This table reports calculated mean nearest-neighbour distance and density for 9 crystals that contain oxygen. The calculations were made with PBE+U in GPAW. Unlike the other columns, the mean atomic mass was not calculated but derived from the formula of each crystal.

| crystal | structure | mean nearest-neighbour distance (Å) | mean atomic mass (u) | density (g/cm³) |
|---|---|---|---|---|
| AlGaHg2O4 | P-3m1 | 2.0955 | 70.2 | 8.808 |
| AlAuO2 | R-3m | 1.9981 | 64.0 | 9.139 |
| TaSbO5 | Pm | 1.9359 | 54.7 | 6.455 |
| MnPbO4 | Cmmm | 1.9869 | 54.4 | 7.396 |
| CoAgO2 | R-3m | 2.1063 | 49.7 | 7.645 |
| ZnO | wurtzite | 1.9993 | 40.7 | 5.477 |
| MnO | rock salt | 2.2661 | 35.5 | 5.061 |
| K3Cr2AgO8 | P-3m1 | 1.9440 | 32.7 | 3.231 |
| MgO | wurtzite | 1.9929 | 20.2 | 2.744 |

MnO has the largest mean nearest-neighbour distance in the table, at 2.2661 Å, while TaSbO5 has the smallest, at 1.9359 Å. Across this set, the density gives no reliable indication of the mean nearest-neighbour distance.